## Chromium-doped crystals: gap between filled and empty levels and change in volume per atom

The table below lists the gap between filled and empty levels and change in volume per atom of 9 chromium-doped crystals, all calculated with rVV10 in the unnamed plane-wave code.

```
crystal    crystal structure                                                                defect  gap between filled and empty levels (eV)  change in volume (%)
WSe2                P6_3/mmc                                            Cr-doped, cell of 24 atoms                                     0.689                -0.827
WTe2                P6_3/mmc                                            Cr-doped, cell of 24 atoms                                     0.572                -0.572
MoS2                P6_3/mmc                                            Cr-doped, cell of 24 atoms                                     0.558                -1.125
WMo3S8                  Imm2                                            Cr-doped, cell of 24 atoms                                     0.538                -1.104
WMo3Te7Se               P3m1                                            Cr-doped, cell of 48 atoms                                     0.478                -0.303
WMoTe4                    Cm                                            Cr-doped, cell of 36 atoms                                     0.376                -0.339
Sb2Te3                  R-3m                                            Cr-doped, cell of 35 atoms                                     0.132                -1.339
WMoTe2S2               P-6m2  Cr-doped, −1.6% biaxial strain in the (0001) plane, cell of 24 atoms                                     0.000                -0.527
InSe                     R3m                                            Cr-doped, cell of 28 atoms                                     0.000                -2.790
```

In this table, gap between filled and empty levels and change in volume per atom show no clear relation to each other.